Calculated density and minimum optical phonon frequency for crystals that contain phosphorus

Below are the density and minimum optical phonon frequency of 17 crystals that contain phosphorus. We calculated them with PET-MAD-S 1.6, using UPET 0.3.1.

```
crystal             density (g/cm³)  min. optical phonon at Γ (cm⁻¹)
TaNb2P3 (I4/mmm)              7.724                             -148
Y2PICl2 (Pmmm)                3.834                              -89
Cu3BiP (P-6m2)                7.321                              -49
GaIn6As5P2 (R3m)              5.279                               26
CaIn2P2 (P6_3/mmc)            4.423                               37
CdPbP2 (R3m)                  5.829                               41
Al3In3PN5 (P3m1)              5.077                               46
AlIn5P6 (P-4m2)               4.395                               49
Al4Ga4SbP7 (Pm)               3.528                               53
Al5As2P2N (R3m)               3.111                               63
RbMgInP2 (P-4m2)              3.097                               63
Al3B2As2P3 (R3m)              3.228                               70
Al4AsP3 (Cm)                  2.714                               95
BaPd2GeP (P4mm)               7.410                              103
TaNb3AsP3 (Cm)                7.982                              133
GaBAsP (Pmm2)                 4.632                              142
B3As2P (Imm2)                 4.553                              184
```

There is no clear link between minimum optical phonon frequency and density in this table.

Read the minus signs with care. A negative entry here is an imaginary frequency, and it tells us that the structure is unstable as it stands.